### Computed bulk modulus and band gap for a set of crystals of space group Pnma

This table gives bulk modulus and band gap for 13 crystals of space group Pnma. The values are not measured. They were calculated with PBEsol, using Quantum ESPRESSO.

| crystal | bulk modulus (GPa) | band gap (eV) |
|---|---|---|
| HfPtSi | 207.54 | 0.00 |
| TiPtSi | 206.78 | 0.00 |
| HfPdSi | 184.13 | 0.00 |
| TiPdSi | 182.92 | 0.00 |
| ZrPdSi | 177.29 | 0.00 |
| SrZrO3 | 158.13 | 3.75 |
| TiSi | 156.25 | 0.00 |
| LaGe | 70.68 | 0.00 |
| MgH2 | 64.85 | 1.73 |
| CaH2 | 50.04 | 2.81 |
| LiMgAs | 46.52 | 1.26 |
| SrH2 | 40.64 | 2.86 |
| BaH2 | 32.25 | 2.55 |

HfPtSi has the highest bulk modulus, 207.54 GPa. BaH2 has the lowest, 32.25 GPa. As a rule of thumb for this table, the higher the bulk modulus, the smaller the band gap. Not every pair of crystals follows it. Compare SrZrO3 and LiMgAs. SrZrO3 has the higher bulk modulus, 158.13 GPa against 46.52 GPa. Its band gap, however, is larger: 3.75 eV against 1.26 eV. The series TiPdSi 182.92 GPa, ZrPdSi 177.29 GPa, HfPdSi 184.13 GPa differs in one element only, which moves down a group of the periodic table. Along the series the bulk modulus goes up at some steps and down at others. Averaged over the 6 crystals that contain silicon, the bulk modulus is 185.82 GPa. Averaged over the rest, it is 66.16 GPa.